Calculated Poisson's ratio and refractive index of crystals of two elements

This table summarizes calculated values of Poisson's ratio and refractive index for 18 crystals of two elements. Each value comes from PBE, as implemented in Quantum ESPRESSO.

\begin{tabular}{lrr}
\hline
crystal & Poisson's ratio & long-wavelength refractive index \\
\hline
GaN (wurtzite) & 0.25 & 2.454 \\
NaCl (rock salt) & 0.25 & 1.576 \\
ScF3 (ReO3 type) & 0.30 & 1.489 \\
RbH (rock salt) & 0.20 & 1.676 \\
AlN (wurtzite) & 0.24 & 2.136 \\
BaCl2 (fluorite) & 0.32 & 1.697 \\
AlN (rock salt) & 0.17 & 2.285 \\
TlCl (CsCl type) & 0.34 & 2.240 \\
BaSe (rock salt) & 0.25 & 2.291 \\
KCl (rock salt) & 0.26 & 1.514 \\
LiCl (rock salt) & 0.24 & 1.717 \\
BaTe (rock salt) & 0.26 & 2.439 \\
LiF (rock salt) & 0.22 & 1.430 \\
Na2O (antifluorite) & 0.23 & 1.805 \\
GaN (rock salt) & 0.23 & 2.940 \\
Si3N4 (Fd-3m) & 0.17 & 2.301 \\
CaSe (rock salt) & 0.22 & 2.373 \\
BaBr2 (fluorite) & 0.33 & 1.798 \\
\hline
\end{tabular}

In the sequence LiCl 0.24, NaCl 0.25, KCl 0.26, where only one element changes down a group, each step brings an increase in Poisson's ratio. Within this table, the refractive index and the Poisson's ratio show no clear relation to each other. Although the refractive index of Na2O (1.805) is close to that of BaBr2 (1.798), the Poisson's ratio is quite different: 0.23 for Na2O against 0.33 for BaBr2. The 4 crystals that contain barium have a mean Poisson's ratio of 0.29, compared with 0.24 for the rest.